### Table of mean nearest-neighbour distance, density and band gap: crystals that contain sulfur

For 12 crystals that contain sulfur we have calculated the mean nearest-neighbour distance, density and band gap with PBE+rVV10L, and the runs were done in VASP. The results are tabulated below. The column of mean atomic mass comes from the chemical formula, not from the calculations.

```
crystal            mean atomic mass (u)  mean nearest-neighbour distance (Å)  density (g/cm³)  band gap (eV)
Li4TiS4 (I-42m)                    22.7                               2.3544            1.859          2.375
Ti2SeS3 (P3m1)                     45.1                               2.4633            3.711          0.000
Be2CdHgS4 (P3m1)                   57.4                               2.2458            4.828          0.814
Ge4SnSeS4 (R3m)                    61.6                               2.6547            4.748          0.284
MoSeS (P-6m2)                      69.0                               2.4742            5.891          0.716
MoSeS (P-3m1)                      69.0                               2.4541            5.884          0.741
TiTeS (P3m1)                       69.2                               2.5376            4.955          0.000
LiLu4InS8 (F-43m)                  77.0                               2.5305            5.427          0.817
MoTeS (R3m)                        85.2                               2.5279            6.606          0.486
WSeS (P-3m1)                       98.3                               2.4599            8.338          0.898
Bi2SbS3 (P3m1)                    106.0                               2.8187            6.526          0.000
HfTeS (P3m1)                      112.7                               2.6598            7.090          0.000
```

The mean nearest-neighbour distance is largest for Bi2SbS3 (2.8187 Å) and smallest for Be2CdHgS4 (2.2458 Å). By and large, the band gap falls as the mean nearest-neighbour distance rises. Crystals whose mean nearest-neighbour distance is larger tend to have a band gap that is smaller. It does not hold for LiLu4InS8 against Ti2SeS3: mean nearest-neighbour distance 2.5305 Å against 2.4633 Å, but band gap 0.817 eV against 0.000 eV, so the band gap of LiLu4InS8 is larger.

A caution: some of these crystals exist only on paper, and calculations like these cannot show whether they can be made.